### Mean nearest-neighbour distance, work function and density of states near the Fermi level of films with (110) faces

The mean nearest-neighbour distance, work function and density of states near the Fermi level listed here for 13 films with (110) faces are calculated values. We obtained them with PBEsol in Quantum ESPRESSO.

```
crystal          crystal structure                     film  mean nearest-neighbour distance (Å)  work function (eV)  DOS within 0.2 eV of the Fermi level (states/eV per atom)
CdSnS2(110)                 P4/mmm                   11.1 Å                                 2.65               4.175                                                       0.16
Li2GaRh(110)                 F-43m                    6.3 Å                                 2.49               3.735                                                       0.25
LiZn2CdPt4(110)                  –   8 Å, Li at the surface                                 2.60               4.429                                                       0.41
NbC(110)               zinc blende                    8.5 Å                                 2.03               4.011                                                       0.44
MnNi2Ge(110)               Heusler                    8.1 Å                                 2.43               4.647                                                       0.63
TiVN2(110)                  P4/mmm                    8.3 Å                                 2.01               3.314                                                       0.67
Ta2N(110)                 I4_1/amd                    7.7 Å                                 2.06               3.736                                                       0.73
ZrAg(110)                   P4/nmm                    9.7 Å                                 2.84               4.210                                                       0.83
La2CdHg(110)                     –  11 Å, Hg at the surface                                 3.25               3.004                                                       1.12
TiAlRu2(110)               Heusler                    4.3 Å                                 2.47               4.702                                                       1.13
LaCd(110)                        –  11 Å, Cd at the surface                                 3.27               2.973                                                       1.14
Ru(110)                        fcc                    9.3 Å                                 2.56               4.445                                                       1.33
NiPt(110)                   P4/mmm                   17.1 Å                                 2.58               5.445                                                       1.54
```

LaCd(110) has the largest mean nearest-neighbour distance in the table, at 3.27 Å. The smallest mean nearest-neighbour distance belongs to TiVN2(110), at 2.01 Å. We see no clear connection between the mean nearest-neighbour distance and the density of states near the Fermi level of these crystals.